Table of maximum gap near the Fermi level and maximum atomic spin moment for point defects in crystals that contain oxygen

For each of 7 point defects in crystals that contain oxygen, the maximum gap near the Fermi level and maximum atomic spin moment were calculated with PW91 in VASP 6.6.1 and entered in the table below. The structures used here come from an earlier relaxation carried out with PBEsol.

```json
[
  {"crystal": "BaScIO2", "crystal structure": "Cmcm", "defect": "Te-doped, cell of 30 atoms", "max. gap near the Fermi level (eV)": 2.25, "max. spin moment of an atom (μB)": 0.4},
  {"crystal": "Hf2N2O", "crystal structure": "C2/m", "defect": "Hf vacancy (next to 4 N and 3 O), cell of 29 atoms", "max. gap near the Fermi level (eV)": 1.20, "max. spin moment of an atom (μB)": 0.4},
  {"crystal": "ZrHfTi2O8", "crystal structure": "Pm", "defect": "Sb-doped, cell of 24 atoms", "max. gap near the Fermi level (eV)": 1.99, "max. spin moment of an atom (μB)": 0.2},
  {"crystal": "GeO2", "crystal structure": "P3_221", "defect": "5.56% N", "max. gap near the Fermi level (eV)": 1.68, "max. spin moment of an atom (μB)": 0.6},
  {"crystal": "SrLaAlO4", "crystal structure": "I4mm", "defect": "N-doped, cell of 35 atoms", "max. gap near the Fermi level (eV)": 2.36, "max. spin moment of an atom (μB)": 0.5},
  {"crystal": "ZrSi3O8", "crystal structure": "C2", "defect": "N-doped, cell of 24 atoms", "max. gap near the Fermi level (eV)": 3.76, "max. spin moment of an atom (μB)": 0.5},
  {"crystal": "Ca2GeO4", "crystal structure": "P2_1/c", "defect": "Cl-doped, cell of 28 atoms", "max. gap near the Fermi level (eV)": 1.91, "max. spin moment of an atom (μB)": 0.3}
]
```

Of the crystals in the table, N-doped ZrSi3O8 has the largest maximum gap near the Fermi level, at 3.76 eV, and the Hf vacancy in Hf2N2O the smallest, at 1.20 eV. Between maximum atomic spin moment and maximum gap near the Fermi level the table reveals no consistent trend.